## Fermi velocity and formation energy for a set of crystals of space group P3m1 that contain antimony

Below are the Fermi velocity and formation energy for 10 crystals of space group P3m1 that contain antimony, calculated with r2SCAN as implemented in the unnamed plane-wave code.

```
crystal   mean Fermi velocity (×10⁵ m/s)  formation energy (eV/atom)
InAgAuSb                           9.574                     -0.0995
B2SbN                              3.699                      0.7996
BSbP2                              3.714                      0.2203
InCuAuSb                          10.125                     -0.1307
InAuPdSb                           8.940                     -0.3546
CuPd2Sb                            5.442                      0.0884
CoCuSbP                            5.330                     -0.0357
GaAuPdSb                           8.802                     -0.2875
AuPdSiSb                           8.625                     -0.0880
NiAuSnSb                           7.348                     -0.1752
```

The Fermi velocity and the formation energy broadly run against each other here: where the first is higher, the second is usually lower. The trend breaks for InAgAuSb relative to GaAuPdSb, where a higher Fermi velocity (9.574 ×10⁵ m/s rather than 8.802 ×10⁵ m/s) comes with a formation energy that is higher, namely -0.0995 eV/atom rather than -0.2875 eV/atom. InCuAuSb and InAuPdSb also go against the trend: InCuAuSb has the higher Fermi velocity (10.125 ×10⁵ m/s against 8.940 ×10⁵ m/s), yet its formation energy is higher, at -0.1307 eV/atom compared with -0.3546 eV/atom for InAuPdSb.